Listed below are 6 point defects in crystals that contain tantalum with their change in volume per atom, density of states near the Fermi level and distance to the site's neighbours. The values were calculated in GPAW at the PBE+D3(BJ) level.

```
crystal   crystal structure                                          defect  change in volume (%)  DOS within 0.4 eV of the Fermi level (states/eV per atom)  mean distance to neighbours (Å)
TaWSeS3                P3m1                      Nb-doped, cell of 24 atoms                −0.156                                                        0.3                             2.51
TaSe2             CdI2 type  25% Al, −3% biaxial strain in the (0001) plane                 0.364                                                        0.3                             2.51
TaNbS4                P-6m2                      As-doped, cell of 24 atoms                −1.039                                                        0.6                             2.61
Ta3NbSe8              P-6m2                                         4.17% I                 1.683                                                        0.5                             2.81
TaW3Se8                Pmm2                                        12.5% Bi                 3.976                                                        0.3                             2.99
TaWSe4                P-6m2                                          25% Bi                 6.190                                                        0.2                             3.08
```

Crystals with a larger change in volume per atom mostly had a lower density of states near the Fermi level. Ta3NbSe8 with 4.17% I and Nb-doped TaWSeS3 went against this. With a change in volume per atom of 1.683 %, Ta3NbSe8 with 4.17% I exceeded Nb-doped TaWSeS3, at −0.156 %, yet the density of states near the Fermi level of Ta3NbSe8 with 4.17% I was 0.5 states/eV per atom and thus higher than the 0.3 states/eV per atom of Nb-doped TaWSeS3.